Crystals that contain tellurium and their volume per atom, formation energy and density

The volume per atom, formation energy and density of 10 crystals that contain tellurium were computed with PET-OMAD-S in UPET. The table collects the results. Unlike the other columns, the mean atomic mass comes from the formula, not from the calculations.

| crystal | volume per atom (Å³) | formation energy (eV/atom) | density (g/cm³) | mean atomic mass (u) |
|---|---|---|---|---|
| NaY3TeSeS3 (P-6) | 37.4 | −1.35 | 2.922 | 66 |
| CaAl2Te4 (P-42m) | 35.7 | −0.62 | 4.014 | 86 |
| Zn2TeS (R3m) | 23.5 | −0.54 | 5.133 | 73 |
| Cd5Te3Se2 (I-4m2) | 31.7 | −0.44 | 5.775 | 110 |
| GaTlTeSe (Fmmm) | 27.6 | −0.42 | 7.231 | 120 |
| Sn8TeSe7 (C2/m) | 26.9 | −0.42 | 6.293 | 102 |
| Pt2RuTe6 (C2/m) | 24.1 | −0.29 | 9.622 | 140 |
| Pb2Bi2Te5 (Cm) | 34.8 | −0.23 | 7.796 | 163 |
| CdHg2Te3 (Cm) | 34.5 | −0.21 | 7.187 | 149 |
| GaAgTe2 (F-43m) | 30.6 | −0.12 | 5.879 | 108 |

There is a tendency for the formation energy to increase with the mean atomic mass. The tendency does not hold for Pt2RuTe6 and GaAgTe2. Although the mean atomic mass of Pt2RuTe6 is higher (140 u against 108 u), its formation energy is lower (−0.29 eV/atom against −0.12 eV/atom). For the 4 crystals that contain selenium, the mean formation energy is −0.66 eV/atom, against −0.34 eV/atom for the rest.